This table covers ionisation energy and band gap for 9 films that contain rubidium. The numbers come from calculations. They were run in Quantum ESPRESSO with PBEsol.

| crystal | crystal structure | film | ionisation energy (eV) | band gap (eV) |
|---|---|---|---|---|
| Rb2Se(111) | antifluorite | 18.4 Å | 3.1 | 1.793 |
| RbKH2(001) | – | 11 Å, Rb at the surface | 3.2 | 2.516 |
| Rb2CdCl4(100) | I4/mmm | 13.0 Å | 6.2 | 3.093 |
| CsRbH2(11-20) | R-3m | 10.7 Å | 3.0 | 1.910 |
| RbHfAgTe3(010) | P2_1/m | 4.2 Å | 5.2 | 1.456 |
| RbAuS(100) | Cmcm | 13.2 Å | 4.3 | 1.855 |
| Rb2CaH3F(001) | – | 15 Å, F at the surface | 3.7 | 2.916 |
| RbLaS2(11-20) | R-3m | 8.5 Å | 4.4 | 2.523 |
| Rb2Tl3I5(110) | – | 15 Å, Rb at the surface | 4.7 | 1.767 |

The band gap and the ionisation energy show no clear relation in this table.